Below are 8 crystals that contain sulfur. Their minimum direct gap and mean nearest-neighbour distance come from calculations with HISS+SOC in the unnamed code.

\begin{tabular}{lrrr}
\hline
crystal & structure & minimum direct gap (eV) & mean nearest-neighbour distance (Å) \\
\hline
SnS2 & Pbcn & 0.4 & 2.4880 \\
HfS2 & Pca2\_1 & 2.7 & 2.5298 \\
GaCuS2 & I-42d & 2.9 & 2.2862 \\
SrPtS2O & Cmcm & 2.0 & 2.3609 \\
ZrS2 & Pca2\_1 & 2.4 & 2.5370 \\
TiS2 & Pca2\_1 & 1.6 & 2.3595 \\
PbSeS & P4/mbm & 1.0 & 2.5025 \\
BaW2S6 & C2/m & 1.9 & 2.4016 \\
\hline
\end{tabular}

- The minimum direct gap does not tell us much about the mean nearest-neighbour distance in this table. There is no clear pattern.
- In the series TiS2 1.6 eV, ZrS2 2.4 eV, HfS2 2.7 eV, one element moves down its group. The minimum direct gap goes up every time.
- Of all the crystals, GaCuS2 has the largest minimum direct gap (2.9 eV). SnS2 has the smallest minimum direct gap (0.4 eV).